### Computed change in volume per atom, substitution energy and distance to the site's neighbours for a set of point defects in crystals that contain gold

Here the change in volume per atom, substitution energy and distance to the site's neighbours of 15 point defects in crystals that contain gold are shown. Each value was calculated in MACE, with MACE-MPA-0 as the method.

```
crystal,crystal structure,defect,change in volume (%),substitution energy (eV),mean distance to neighbours (Å)
AuSb2,Pa-3,"Cu-doped, cell of 24 atoms",-1.46,0.5,2.7088
AuPt,R-3m,"Ni-doped, cell of 32 atoms",-0.66,0.2,2.8326
AuPd,R-3m,"Fe-doped, cell of 32 atoms",-0.47,0.2,2.8291
LaAl3Au,I4mm,"Pt-doped, cell of 25 atoms",-0.45,-1.1,2.4886
AuSnBi,P3m1,"Sb-doped, cell of 27 atoms",-0.27,0.0,2.7880
Nb3Au,Pm-3n,"Pt-doped, cell of 32 atoms",-0.16,-1.4,2.9054
AuSn2,Pbca,"In-doped, cell of 24 atoms",0.00,0.0,2.8814
Cs4Au7Sn2,R-3m,"In-doped, cell of 26 atoms",0.07,0.3,2.7876
AuSn,NiAs type,"Sb-doped, cell of 32 atoms",0.20,0.2,2.9288
Ca2Au2Pb,P4/mbm,"Bi-doped, cell of 30 atoms",0.25,-0.3,3.5456
TiAu2,I4/mmm,"Nb-doped, cell of 27 atoms",0.40,1.2,2.8669
Cu5Au3Sn8,P2/m,"Pb-doped, cell of 32 atoms",0.72,0.3,2.9115
AuPdSn8,C222,"Bi-doped, cell of 30 atoms",0.75,0.1,3.0812
Ti2CuAuSi4,P-4m2,"Hf-doped, cell of 32 atoms",1.29,-0.1,2.8453
AuGe2SbTe5,P3m1,"I-doped, cell of 36 atoms",1.44,-0.1,3.1744
```

For Nb-doped TiAu2, the substitution energy is highest in the table, at 1.2 eV. For Pt-doped Nb3Au, it is lowest, at −1.4 eV. No clear relation between substitution energy and distance to the site's neighbours can be seen in this table.

Here the defects carry no charge. Atoms are taken from or given to the pure elements when the energies are calculated.